**Calculated bulk modulus, mean nearest-neighbour distance and net spin moment per atom of crystals that contain hafnium**

For 7 crystals that contain hafnium, we calculated the bulk modulus, mean nearest-neighbour distance and net spin moment per atom with r2SCAN in VASP, and the results are collected in the table below. The mean atomic mass is not a calculated quantity but follows directly from the chemical formula.

| crystal | structure | bulk modulus (GPa) | mean nearest-neighbour distance (Å) | net moment per atom (μB) | mean atomic mass (u) |
|---|---|---|---|---|---|
| HfCr3N4 | Pm-3m | 259 | 2.147 | 1.10 | 48.8 |
| HfCrC2 | P4/mmm | 229 | 2.198 | 0.50 | 63.6 |
| HfCrN2 | P4/mmm | 249 | 2.185 | 0.76 | 64.6 |
| Hf3CrN4 | Pm-3m | 270 | 2.232 | 0.45 | 80.4 |
| HfTiBr6 | Fm-3m | 34 | 2.601 | 0.25 | 88.2 |
| HfCo | CsCl type | 154 | 2.738 | 0.49 | 118.7 |
| HfCu | CsCl type | 139 | 2.782 | 0.00 | 121.0 |

- Crystals with a higher bulk modulus tend to have a smaller mean nearest-neighbour distance.
- For Hf3CrN4 and HfCrN2, the trend does not hold: the bulk modulus is 270 GPa for Hf3CrN4 and 249 GPa for HfCrN2, whereas the mean nearest-neighbour distance is 2.232 Å and 2.185 Å, respectively, so the mean nearest-neighbour distance of Hf3CrN4 is larger.
- For the 4 entries that contain chromium, the mean bulk modulus is 252 GPa, against 109 GPa for the others.